## Crystals that contain sulfur: band gap, effective hole mass and effective electron mass

We calculated the band gap, effective hole mass and effective electron mass of 6 crystals that contain sulfur with RPBE, using GPAW 26.7.0, and collected the results in the table. Before these calculations, the structures had been relaxed with a different method, PBE.

| crystal | structure | band gap (eV) | hole mass (mₑ) | electron mass (mₑ) |
|---|---|---|---|---|
| LiInS2 | R3m | 0.8 | 0.846 | 0.21 |
| LiGaS2 | R3m | 0.8 | 0.862 | 0.22 |
| Ge8Sn4Te8SeS3 | P3m1 | 0.6 | 0.148 | 0.31 |
| NaLaHf2S6 | Amm2 | 0.9 | 0.760 | 0.40 |
| Al3GaS6 | R3 | 2.0 | 0.673 | 0.71 |
| Li2TaNbS6 | R3 | 1.2 | 0.831 | 1.25 |

Among these crystals, Ge8Sn4Te8SeS3 has the smallest band gap (0.6 eV) and Al3GaS6 the largest (2.0 eV). Where the band gap is larger, the effective electron mass is usually larger too. An exception is LiInS2: its band gap is larger than that of Ge8Sn4Te8SeS3 (0.8 eV against 0.6 eV), yet its effective electron mass is smaller (0.21 mₑ against 0.31 mₑ).